# Density, volume per atom, minimum optical phonon frequency and maximum zone-centre phonon frequency without LO shift for a set of crystals that contain cadmium

The following values of density, volume per atom, minimum optical phonon frequency and maximum zone-centre phonon frequency without LO shift were calculated for 15 crystals that contain cadmium with PBEsol, using VASP 6.6.1.

| crystal | structure | density (g/cm³) | volume per atom (Å³) | min. optical phonon at Γ (cm⁻¹) | max. phonon at Γ, no LO shift (cm⁻¹) |
|---|---|---|---|---|---|
| Cs2CdS2O6 | R-3m | 4.67 | 17.41 | 77 | 913 |
| YNbCd2O6 | Fm-3m | 5.99 | 13.93 | -312 | 886 |
| Rb2CdSe2O6 | R-3m | 4.75 | 17.06 | 51 | 790 |
| ZnCdSnO4 | Pmma | 6.64 | 12.89 | 44 | 669 |
| ScInCd2O5 | P6_3/mmc | 5.98 | 14.33 | 21 | 613 |
| CdP4 | P2_1/c | 3.91 | 20.10 | 31 | 469 |
| SrCd3F8 | Pm-3m | 5.79 | 13.79 | 51 | 389 |
| CdSnP2 | R3m | 4.80 | 25.32 | 48 | 325 |
| MgCdHg3Se5 | Imm2 | 6.66 | 28.26 | 21 | 283 |
| Mg2Cd4Te5Se | Pmm2 | 5.11 | 32.88 | 29 | 282 |
| CdPbS2 | Pmmn | 7.01 | 22.74 | -41 | 252 |
| Mg2CdAg | Heusler | 5.90 | 18.92 | 79 | 225 |
| Cd2Pd | I4/mcm | 9.54 | 19.22 | 61 | 217 |
| Cd2HgTe3 | I-4m2 | 6.51 | 34.36 | 25 | 148 |
| KCdI3 | cubic perovskite | 4.38 | 40.35 | -37 | 120 |

The largest volume per atom in the table belongs to KCdI3, at 40.35 Å³. The smallest volume per atom belongs to ZnCdSnO4, at 12.89 Å³. Across the table, the volume per atom generally falls as the maximum zone-centre phonon frequency without LO shift rises. The tendency does not hold for Cs2CdS2O6 and SrCd3F8. The maximum zone-centre phonon frequency without LO shift of Cs2CdS2O6 is higher, 913 cm⁻¹ against 389 cm⁻¹, but its volume per atom, 17.41 Å³, is larger than that of SrCd3F8, 13.79 Å³. CdSnP2 and Mg2CdAg form a further exception: CdSnP2 has the higher maximum zone-centre phonon frequency without LO shift (325 cm⁻¹ against 225 cm⁻¹), yet its volume per atom is larger than that of Mg2CdAg (25.32 Å³ against 18.92 Å³). A negative frequency in the phonon table stands for an imaginary mode and shows that the structure cannot be regarded as stable in this form.